## Computed values of gap between filled and empty levels and maximum atomic spin moment for point defects in crystals that contain chlorine

Calculated values of gap between filled and empty levels and maximum atomic spin moment are given below for 10 point defects in crystals that contain chlorine. All were obtained with HSE06 using Quantum ESPRESSO. The geometries used here had been relaxed with r2SCAN.

```
crystal,crystal structure,defect,gap between filled and empty levels (eV),max. spin moment of an atom (μB)
Cs3BrCl2,P-3m1,"O-doped, cell of 24 atoms",3.57,1.0
KFeCl4,P2_1/c,"S-doped, cell of 24 atoms",2.09,3.9
CdCl2,–,"Cl vacancy, sheet, cell of 35 atoms",1.09,0.1
CsMgCl3,P6_3/mmc,"Cu interstitial, cell of 31 atoms",0.81,0.2
KCl,rock salt,"Cl vacancy, cell of 31 atoms",0.73,0.0
Rb2ZnNiCl6,P-3m1,"Cl vacancy, cell of 29 atoms",0.48,1.6
Cs2ReCl6,Fm-3m,"Re vacancy, cell of 35 atoms",0.05,1.3
BaCl2,fluorite,12.5% K,0.00,0.1
ZrBN2Cl,I-4m2,"O-doped, cell of 25 atoms",0.00,0.2
Cs3P2Cl9,P-3m1,"P vacancy, cell of 27 atoms",0.00,0.3
```

No clear relation between the maximum atomic spin moment and the gap between filled and empty levels is apparent in this table. The largest maximum atomic spin moment in the table is found for S-doped KFeCl4 (3.9 μB), the smallest for the Cl vacancy in KCl (0.0 μB).